Computed electron affinity and ionisation energy for films with (110) faces

We calculated the electron affinity and ionisation energy of 16 films with (110) faces with WC as implemented in GPAW, and the table that follows reports the values obtained. The geometries entering the calculations had been obtained earlier by relaxation with r2SCAN.

```
crystal       crystal structure             film  electron affinity (eV)  ionisation energy (eV)
Mg2Si(110)         antifluorite            9.0 Å                   3.358                   3.831
TiRuTe(110)        half-Heusler            6.4 Å                   3.932                   4.031
Al4CO4(110)              Cmc2_1            9.6 Å                   3.957                   4.163
Si(110)                    Ia-3  9.3 Å, H-capped                   3.942                   4.509
PbSe(110)             rock salt            8.6 Å                   3.459                   4.514
ZnSnAs2(110)              I-42d            6.2 Å                   4.836                   4.934
CsTlICl(110)               P4mm            6.8 Å                   1.588                   5.012
GaAs(110)           zinc blende            6.0 Å                   4.803                   5.055
LiSi2N3(110)             Cmc2_1            4.6 Å                   1.896                   5.191
BeSiAs2(110)              I-42d           11.3 Å                   4.756                   5.194
AgInTe2(110)              I-42d            6.8 Å                   4.278                   5.271
Ga3AsN2(110)             Cmc2_1           10.3 Å                   4.234                   5.424
Ga2InP3(110)             Cmc2_1            7.7 Å                   3.756                   5.545
BeS(110)            zinc blende           15.5 Å                   2.233                   6.437
TiO2(110)              I4_1/amd            6.7 Å                   4.337                   6.537
ScAsO4(110)            I4_1/amd            9.5 Å                   4.367                   7.854
```

- Comparing the electron affinity with the ionisation energy, we find no consistent pattern in these data.
- The calculated electron affinity reaches its largest value for ZnSnAs2(110), namely 4.836 eV, and its smallest for CsTlICl(110), namely 1.588 eV.
- For the 5 crystals that contain arsenic, the mean electron affinity is 4.599 eV, and for all other crystals in the table it is 3.340 eV.